Calculations with revPBE+D3(BJ) in GPAW were carried out for 8 crystals of three elements, and the resulting density, mean nearest-neighbour distance and minimum direct gap are collected in the table. The column with the mean atomic mass is derived from the formula, not from the calculated results.

| crystal | structure | mean atomic mass (u) | density (g/cm³) | mean nearest-neighbour distance (Å) | minimum direct gap (eV) |
|---|---|---|---|---|---|
| K4CdP2 | R-3m | 47.25 | 2.249 | 2.8971 | 1.19 |
| Be4SeS3 | P-43m | 26.40 | 3.045 | 2.0976 | 2.60 |
| Cs2ClF | R-3m | 80.07 | 3.709 | 3.2272 | 5.23 |
| Cs2BrF | R-3m | 91.18 | 3.976 | 3.2734 | 4.60 |
| Cs2IF | R-3m | 102.93 | 4.133 | 3.3383 | 3.84 |
| MgHgS2 | P-4m2 | 72.25 | 5.061 | 2.4579 | 1.36 |
| Cd4SeS3 | P-43m | 78.10 | 5.088 | 2.5389 | 1.10 |
| Ga2TeSe | P-6m2 | 86.50 | 5.408 | 2.5100 | 0.17 |

Of all entries, Cs2IF has the largest mean nearest-neighbour distance, at 3.3383 Å, while Be4SeS3 has the smallest mean nearest-neighbour distance, at 2.0976 Å. Where a crystal has a higher mean atomic mass than another, its mean nearest-neighbour distance is in most cases larger as well.

A counterexample is given by Ga2TeSe and K4CdP2. Although Ga2TeSe has the higher mean atomic mass (86.50 u against 47.25 u), a smaller mean nearest-neighbour distance is obtained for it (2.5100 Å against 2.8971 Å). A steady increase in mean nearest-neighbour distance is seen when one element is replaced by the next one down its group: Cs2ClF 3.2272 Å, Cs2BrF 3.2734 Å, Cs2IF 3.3383 Å.